**Results for films with (11-20) faces that contain sulfur: electron affinity, ionisation energy and minimum direct gap**

Here we report calculated electron affinity, ionisation energy and minimum direct gap for 10 films with (11-20) faces that contain sulfur. All values come from PBEsol calculations run in GPAW 26.7.0.

```
crystal            crystal structure                    film  electron affinity (eV)  ionisation energy (eV)  minimum direct gap (eV)
NaYSO(11-20)                    P3m1                   4.2 Å                    2.20                    4.90                     2.91
CsLuS2(11-20)               P6_3/mmc                   3.9 Å                    2.18                    5.07                     2.89
MgCdS2(11-20)                      –   8 Å, S at the surface                    3.93                    6.30                     2.37
BaCaS2(11-20)                   R-3m                   8.5 Å                    2.08                    4.16                     2.22
Sr2SO(11-20)                    R-3m                   5.9 Å                    2.32                    3.89                     1.57
SnPbSeS(11-20)                   R3m                   4.2 Å                    3.42                    4.74                     1.45
ZnHgS2(11-20)                      –   8 Å, S at the surface                    4.46                    5.88                     1.42
Zn2Hg2SeS3(11-20)                  –  8 Å, Se at the surface                    4.33                    5.74                     1.41
B2CS(11-20)                      R3m                   8.7 Å                    4.23                    4.76                     0.93
In2CS(11-20)                     R3m                   7.6 Å                    4.39                    4.98                     0.71
```

As a rule, though not a strict one, the minimum direct gap decreases as the electron affinity increases. One departure concerns NaYSO(11-20) and BaCaS2(11-20). With 2.20 eV, NaYSO(11-20) has a larger electron affinity than BaCaS2(11-20) with 2.08 eV, but its minimum direct gap is larger: 2.91 eV compared with 2.22 eV. Looking at the minimum direct gap, the largest value belongs to NaYSO(11-20) (2.91 eV) and the smallest to In2CS(11-20) (0.71 eV).